Table of mean nearest-neighbour distance and maximum zone-centre phonon frequency without LO shift for elemental crystals

The table lists the mean nearest-neighbour distance and maximum zone-centre phonon frequency without LO shift of 10 elemental crystals, calculated with r2SCAN+D3(BJ) in GPAW.

| crystal | structure | mean nearest-neighbour distance (Å) | max. phonon at Γ, no LO shift (cm⁻¹) |
|---|---|---|---|
| Tl | hcp | 3.378 | 90.2 |
| Cd | hcp | 2.961 | 93.7 |
| Te | P3_121 | 2.843 | 137.4 |
| Sn | diamond | 2.827 | 193.7 |
| As | R-3m | 2.513 | 259.9 |
| Ge | diamond | 2.448 | 303.2 |
| Se | P3_121 | 2.385 | 231.7 |
| S | P3_121 | 2.072 | 483.4 |
| S | P3_221 | 2.072 | 483.4 |
| C | diamond | 1.539 | 1332.8 |

The maximum zone-centre phonon frequency without LO shift and the mean nearest-neighbour distance tend to move in opposite directions, a higher maximum zone-centre phonon frequency without LO shift usually being accompanied by a smaller mean nearest-neighbour distance. An exception is seen for As and Se: As has the higher maximum zone-centre phonon frequency without LO shift of the two (259.9 cm⁻¹ against 231.7 cm⁻¹), yet its mean nearest-neighbour distance is larger (2.513 Å against 2.385 Å). For C, a maximum zone-centre phonon frequency without LO shift of 1332.8 cm⁻¹ is obtained, the highest in the table. The lowest, 90.2 cm⁻¹, is obtained for Tl.